Crystals of space group P-6m2 that contain platinum and their elastic constant C12, density and volume per atom

Each row is one of 8 crystals of space group P-6m2 that contain platinum. The columns give the elastic constant C12, density and volume per atom. These were calculated in the unnamed code with PBEsol.

```
crystal	C12 (GPa)	density (g/cm³)	volume per atom (Å³)
TiAgPt2	142.4	14.7	15.463
Pt3Ru3W2	240.0	18.1	14.371
LaPtSb	135.6	10.2	24.677
TaPt6Mo	214.0	19.8	15.196
Au2PdPt	174.0	18.2	15.892
Zn3Pt	94.6	11.4	14.264
PtRu5	206.8	14.2	13.623
Cu6PtRh	192.5	11.6	12.163
```

The elastic constant C12 is highest for Pt3Ru3W2 (240.0 GPa) and lowest for Zn3Pt (94.6 GPa). Crystals with a higher elastic constant C12 mostly have a higher density. The tendency does not hold for PtRu5 and Au2PdPt. The elastic constant C12 of PtRu5 is higher (206.8 GPa, against 174.0 GPa for Au2PdPt). Its density is lower (14.2 g/cm³, against 18.2 g/cm³).